**Point defects in crystals that contain nickel compared by maximum atomic spin moment and maximum gap near the Fermi level**

This table gives calculated maximum atomic spin moment and maximum gap near the Fermi level of 14 point defects in crystals that contain nickel. The calculations were done with r2SCAN in VASP.

```
crystal      crystal structure                                             defect  max. spin moment of an atom (μB)  max. gap near the Fermi level (eV)
NiSnF6                     R-3                         In-doped, cell of 32 atoms                               1.9                                2.58
NiO                       R-3m                          S-doped, cell of 28 atoms                               1.6                                2.00
Sr2NiTeO6                 I4/m                         La-doped, cell of 50 atoms                               1.6                                1.55
NiSbO3                      R3  Sb-on-Ni antisite (site 1 of 2), cell of 40 atoms                               1.6                                1.38
MnNiF6                     R-3                         Mg-doped, cell of 32 atoms                               2.9                                1.38
Rb2ZnNiCl6               P-3m1                       Cl vacancy, cell of 29 atoms                               1.5                                1.20
Na2NiO2                   Immm                       Ni vacancy, cell of 34 atoms                               0.5                                1.14
Mg6NiO8                  Fm-3m                Ni-on-Mg antisite, cell of 30 atoms                               1.6                                1.13
CsRbNi2Cl6               P-6m2         Cl vacancy (site 1 of 2), cell of 29 atoms                               1.6                                1.11
Ni2SiO4                 spinel                          F-doped, cell of 28 atoms                               1.7                                1.01
Li2NiO2                   Immm                       Li vacancy, cell of 44 atoms                               0.1                                1.01
Rb4Ni3Pd3S8                 C2                         Cr-doped, cell of 36 atoms                               3.6                                0.71
NiMoO4                    P2/c                         Cu-doped, cell of 24 atoms                               1.6                                0.63
MnNiHO3                 Cmc2_1                       Mn vacancy, cell of 23 atoms                               2.8                                0.57
```

Compared crystal by crystal, maximum gap near the Fermi level and maximum atomic spin moment follow no recognizable pattern.